## Films with (111) faces that contain rhodium and their calculated density of states near the Fermi level and work function

Calculated values of the density of states near the Fermi level and work function are reported here for 6 films with (111) faces that contain rhodium. All calculations used r2SCAN as implemented in GPAW. The structures used here are those obtained from an earlier relaxation with PBEsol.

```json
[
  {"crystal": "Rh2P(111)", "crystal structure": "antifluorite", "film": "19.0 Å", "DOS within 0.2 eV of the Fermi level (states/eV per atom)": 0.32, "work function (eV)": 4.62},
  {"crystal": "Rh2Ru3(111)", "crystal structure": "–", "film": "11 Å, Rh at the surface", "DOS within 0.2 eV of the Fermi level (states/eV per atom)": 1.22, "work function (eV)": 4.87},
  {"crystal": "Rh2Ir3(111)", "crystal structure": "–", "film": "11 Å, Rh at the surface", "DOS within 0.2 eV of the Fermi level (states/eV per atom)": 1.28, "work function (eV)": 5.07},
  {"crystal": "Rh(111)", "crystal structure": "fcc", "film": "8.7 Å", "DOS within 0.2 eV of the Fermi level (states/eV per atom)": 1.50, "work function (eV)": 5.13},
  {"crystal": "Au2Rh3(111)", "crystal structure": "–", "film": "11 Å, Au at the surface", "DOS within 0.2 eV of the Fermi level (states/eV per atom)": 1.06, "work function (eV)": 5.15},
  {"crystal": "Pt2Rh3(111)", "crystal structure": "–", "film": "11 Å, Pt at the surface", "DOS within 0.2 eV of the Fermi level (states/eV per atom)": 1.14, "work function (eV)": 5.52}
]
```

No clear relation between work function and density of states near the Fermi level is evident in this table.